### Band gap, work function and surface energy across films that contain indium

For 13 films that contain indium we calculated the band gap, work function and surface energy with PBE in Quantum ESPRESSO, and the results are gathered in the table below.

\begin{tabular}{lrrrrr}
\hline
crystal & crystal structure & film & band gap (eV) & work function (eV) & surface energy (J/m²) \\
\hline
ScGaInN3(100) & P2\_1/m & 16.7 Å & 0.00 & 5.1 & 2.300 \\
GaInN2(11-20) & R-3m & 7.9 Å & 0.00 & 4.5 & 1.388 \\
InCuO2(10-10) & R-3m & 5.8 Å & 0.00 & 5.5 & 1.163 \\
Ga2InAu2(0001) & P6\_3/mmc & 13.2 Å & 0.00 & 4.1 & 0.638 \\
In2Ni3Bi2(001) & C2/m & 5.2 Å & 0.00 & 4.1 & 0.635 \\
InSe(010) & Pnnm & 11.1 Å & 0.00 & 4.1 & 0.539 \\
Al5In2(11-20) & R-3m & 6.2 Å & 0.00 & 4.1 & 0.505 \\
Al3In(0001) & P6\_3/mmc & 7.7 Å & 0.00 & 3.9 & 0.490 \\
ZnIn2(101) & I4/mcm & 10.8 Å & 0.00 & 3.9 & 0.471 \\
InCd3(10-10) & R-3m & 5.8 Å & 0.00 & 3.9 & 0.352 \\
InTl(10-10) & R-3m & 4.0 Å & 0.00 & 3.8 & 0.326 \\
InHg(11-20) & R-3m & 5.6 Å & 0.00 & 4.1 & 0.292 \\
InAgSn(010) & Cm & 8.5 Å & 0.00 & 3.9 & 0.275 \\
\hline
\end{tabular}

ScGaInN3(100) shows the highest surface energy in this set, 2.300 J/m², and InAgSn(010) the lowest, 0.275 J/m². The surface energy and the work function broadly move together here, with a higher surface energy typically paired with a larger work function. Al3In(0001) and InHg(11-20) break the pattern: Al3In(0001) has the higher surface energy of the two (0.490 J/m² versus 0.292 J/m²), and still its work function (3.9 eV) is smaller than that of InHg(11-20) (4.1 eV). Taken as a group, the 3 crystals that contain gallium have a mean surface energy of 1.442 J/m², the others one of 0.505 J/m².